**A computational survey of minimum optical phonon frequency, formation energy and maximum zone-centre phonon frequency without LO shift in crystals of space group P-6 that contain nitrogen**

For 10 crystals of space group P-6 that contain nitrogen, the minimum optical phonon frequency, formation energy and maximum zone-centre phonon frequency without LO shift were determined by calculation. The method was PET-OMat-S and the code was UPET.

```
crystal      min. optical phonon at Γ (cm⁻¹)  formation energy (eV/atom)  max. phonon at Γ, no LO shift (cm⁻¹)
Hf3Si3N8                              -107.8                       -1.20                                 938.2
Ti3Si3N8                               126.0                       -1.17                                 930.7
Zr3Si3N8                              -113.0                       -1.14                                 922.9
TaRuN2                                -130.0                       -0.20                                 711.0
HfMoN2                                 132.1                       -1.05                                 674.2
TiTa2Nb2WN6                            154.1                       -1.05                                 662.8
ZrCrN2                                 159.6                       -0.89                                 662.2
Ta2WN3                                 146.7                       -0.82                                 661.8
TaNbVN3                                165.4                       -1.02                                 655.8
VRu2N3                                -135.5                        0.09                                 622.5
```

On the whole, the data show an inverse tendency, with a lower maximum zone-centre phonon frequency without LO shift mostly found alongside a higher formation energy. One exception is TaRuN2 relative to TaNbVN3. The formation energy is -0.20 eV/atom for TaRuN2 and -1.02 eV/atom for TaNbVN3, but the maximum zone-centre phonon frequency without LO shift of TaRuN2, 711.0 cm⁻¹, is higher than the 655.8 cm⁻¹ of TaNbVN3. Phonon frequencies reported as negative correspond to imaginary modes, and such modes signify that the structure is unstable in this configuration.